Summary of maximum atomic spin moment and maximum gap near the Fermi level in point defects in crystals that contain zinc

For 10 point defects in crystals that contain zinc, maximum atomic spin moment and maximum gap near the Fermi level were calculated with AM05 in SIESTA and are tabulated below. Prior to these runs, each structure was relaxed with PBE.

| crystal | crystal structure | defect | max. spin moment of an atom (μB) | max. gap near the Fermi level (eV) |
|---|---|---|---|---|
| ZnO | rock salt | Zn vacancy, cell of 31 atoms | 0.1 | 0.937 |
| MgZn4O5 | R-3m | Zn vacancy (site 1 of 2), cell of 39 atoms | 0.2 | 1.366 |
| Zn2SiO4 | I-42d | Zn vacancy, cell of 27 atoms | 0.2 | 2.911 |
| MgZnCl4 | – | 25% Cu, sheet | 0.5 | 3.857 |
| MgZnCdO3 | P3m1 | Mg vacancy, cell of 23 atoms | 0.5 | 0.679 |
| Zn3BeO4 | Cm | 8.33% Cu | 0.5 | 0.762 |
| ZnSiO3 | C2/m | Si vacancy, cell of 29 atoms | 0.5 | 2.586 |
| ZnAl6SiN8 | Pm | Al vacancy (site 1 of 4), cell of 31 atoms | 0.8 | 3.024 |
| MnZnS2 | Cm | Zn-on-Mn antisite, cell of 32 atoms | 4.4 | 1.171 |
| MgZn3O4 | Amm2 | Mn-doped, cell of 32 atoms | 4.5 | 0.587 |

With 3.857 eV, MgZnCl4 with 25% Cu tops the table in maximum gap near the Fermi level. At the bottom is Mn-doped MgZn3O4, with 0.587 eV. Here the maximum gap near the Fermi level and the maximum atomic spin moment are not clearly related. Averaged over the 3 crystals that contain silicon, the maximum gap near the Fermi level is 2.840 eV. For the rest it is 1.337 eV.